### How crystals of space group P6/mmm that contain boron compare in lattice parameter a and formation energy

The table below lists the lattice parameter a and formation energy of 12 crystals of space group P6/mmm that contain boron, all calculated with PBE+U in VASP.

| crystal | a (Å) | formation energy (eV/atom) |
|---|---|---|
| GdTm3Co14B6 | 4.999 | -0.420 |
| GdNi4B | 5.000 | -0.455 |
| GdFeNi3B | 5.035 | -0.359 |
| GdCo3RuB | 5.042 | -0.231 |
| NdEu2Ni13B2 | 5.061 | -0.244 |
| GdTbFe8B2 | 5.076 | -0.215 |
| GdFe4B | 5.091 | -0.209 |
| Gd3Mn6Co5B4 | 5.137 | -0.211 |
| Nd2EuMn11B4 | 5.320 | -0.068 |
| EuPt4B | 5.566 | -0.649 |
| EuTmAu8B2 | 5.842 | -0.139 |
| Eu5Ag19B6 | 5.914 | 0.184 |

Crystals with a higher formation energy mostly have a larger lattice parameter a as well. With a formation energy of -0.231 eV/atom, GdCo3RuB outranks EuPt4B at -0.649 eV/atom. Its lattice parameter a, however, comes out smaller: 5.042 Å for GdCo3RuB against 5.566 Å for EuPt4B. Between EuPt4B, at -0.649 eV/atom, and Eu5Ag19B6, at 0.184 eV/atom, lie the formation energies of all the other crystals.